**Calculated values of mean nearest-neighbour distance and minimum direct gap across sheets that contain iodine**

Using PBE+D3(BJ) as implemented in CP2K 2026.2, we computed the mean nearest-neighbour distance and minimum direct gap of 7 sheets that contain iodine. The table below summarizes these values.

<table>
<tr><th>crystal</th><th>form</th><th>mean nearest-neighbour distance (Å)</th><th>minimum direct gap (eV)</th></tr>
<tr><td>SnPbI4</td><td>3 layers</td><td>3.22</td><td>2.135</td></tr>
<tr><td>SbI3</td><td>single layer</td><td>3.07</td><td>2.321</td></tr>
<tr><td>CdI2</td><td>3 layers</td><td>3.02</td><td>2.713</td></tr>
<tr><td>AsI3</td><td>single layer</td><td>2.88</td><td>2.241</td></tr>
<tr><td>HgI2</td><td>5 layers</td><td>2.85</td><td>1.174</td></tr>
<tr><td>LaIO</td><td>2 layers</td><td>2.76</td><td>3.769</td></tr>
<tr><td>LiIO4</td><td>4 layers</td><td>1.89</td><td>1.255</td></tr>
</table>

The values of the mean nearest-neighbour distance span from 1.89 Å, found for LiIO4, to 3.22 Å, found for SnPbI4. Within this table, the minimum direct gap and the mean nearest-neighbour distance show no clear relation to each other.